**On the minimum direct gaps of crystals of two elements**

In this table you will find 15 crystals of two elements. I computed their minimum direct gaps with LDA, running GPAW. I should add that the structures themselves were relaxed earlier with PBEsol, not with the method used for these values. The mean atomic mass is taken from the formula, so it is not a calculated result like the rest of the table.

```
crystal           minimum direct gap (eV)  mean atomic mass (u)
WO3 (P4/nmm)                        0.277                  58.0
CuP2 (P2_1/c)                       0.808                  41.8
NaS (P6_3/mmc)                      1.105                  27.5
ZnTe (P6_3mc)                       1.111                  96.5
P2S5 (Fdd2)                         1.467                  31.7
PtP2 (Pa-3)                         1.521                  85.7
IrP2 (P2_1/c)                       1.540                  84.7
Nb2O5 (P2/m)                        2.504                  38.0
CaTe (rock salt)                    2.567                  83.8
BeSe (NiAs type)                    2.899                  44.0
TiO2 (P6_222)                       3.453                  26.6
La2O3 (P-3m1)                       3.827                  65.2
KBr (rock salt)                     3.969                  59.5
BeS (NiAs type)                     4.039                  20.5
CsCl (rock salt)                    4.624                  84.2
```

I find the largest minimum direct gap for CsCl, at 4.624 eV, and the smallest for WO3, at 0.277 eV. In this set, the mean atomic mass and the minimum direct gap appear to vary independently of each other.